Listed below are the density, formation energy and volume per atom of 16 crystals that contain lanthanum, as calculated with PBE in SIESTA 5.4.2. The mean atomic mass is taken from the formula of each crystal rather than from the calculations.

```
crystal         structure  density (g/cm³)  formation energy (eV/atom)  volume per atom (Å³)  mean atomic mass (u)
LaPt2         cubic Laves             14.5                       −1.06                 20.16                   176
BaLaAg10             Pmmm              8.2                       −0.06                 22.90                   113
LiLa3In4             I4mm              6.2                       −0.44                 29.70                   110
La6ZnSnC2          P4/mmm              6.1                       −0.28                 28.49                   104
LaPd2Ge2           I4/mmm              8.2                       −0.83                 20.06                    99
La4SbP3             Pm-3m              5.4                       −1.44                 29.80                    96
SrCa4La3            Im-3m              3.4                        0.07                 40.27                    83
LaTaPb2O6            C2/m              8.6                       −2.34                 15.98                    83
La2Al3Ga3Pd4       P6/mmm              7.3                       −0.80                 18.96                    83
La2Al3In             Pmm2              5.1                       −0.46                 25.46                    79
LaCuSi           P6_3/mmc              5.9                       −0.59                 21.63                    77
LaLu5Al2O12            Cm              7.9                       −3.49                 13.22                    63
SrLaSn2O6             R32              6.2                       −2.27                 14.93                    56
La2YScO6               Pm              5.0                       −3.51                 16.83                    51
LiLaSi3              I4mm              4.0                       −0.34                 19.02                    46
KLaTi2O6             Pmm2              5.0                       −3.25                 12.28                    37
```

In most cases, the crystal with the larger volume per atom also has the higher formation energy. An exception: La4SbP3 has a volume per atom of 29.80 Å³ and LiLaSi3 one of 19.02 Å³, so the volume per atom of La4SbP3 is larger. Even so, the formation energy of La4SbP3 (−1.44 eV/atom) is lower than that of LiLaSi3 (−0.34 eV/atom). Averaged over the 5 crystals that contain oxygen, the volume per atom is 14.65 Å³. For the remaining crystals the mean is 25.13 Å³. SrCa4La3 has the largest volume per atom of all entries (40.27 Å³), while KLaTi2O6 has the smallest (12.28 Å³).

The volumes here come from PBE, which usually gives them slightly larger than measured. The densities are therefore slightly too low. Bear in mind that some of these crystals exist only on paper, and calculations like these don't show which ones can be made.